We report the elastic constant C12 and Poisson's ratio of 13 crystals of four elements, calculated at the SevenNet-l3i5 level with SevenNet 0.13.0.

```
crystal              C12 (GPa)  Poisson's ratio
ScGa2InSe6 (P-3m1)       20.38            0.320
Ga2In2Sb3P (R3m)         22.71            0.285
In3AuP2Te2 (P-4m2)       26.02            0.354
SrGa2Ge2O8 (P-3)         72.71            0.332
MnZnSO (P3m1)            80.41            0.389
Sr2TaFeO6 (P4/mmm)       88.91            0.257
Mg6WTeO12 (R-3)          89.58            0.295
TaRuPb2O6 (P4/mmm)       97.10            0.324
Mg2ZnCdO4 (R3m)         104.48            0.308
MgZnSn2O6 (R3)          122.77            0.324
La3TiAl2O9 (P4/mmm)     149.85            0.298
Sr2HfRuO6 (P4/mmm)      151.27            0.296
Nb2AlCo7Mo3 (R3m)       205.56            0.364
```

Comparison of the elastic constant C12 with the Poisson's ratio reveals no consistent trend across these crystals. A mean elastic constant C12 of 23.04 GPa is obtained for the 3 crystals that contain indium, as opposed to 116.26 GPa for the rest of the set. The elastic constant C12 is highest for Nb2AlCo7Mo3, at 205.56 GPa, and lowest for ScGa2InSe6, at 20.38 GPa.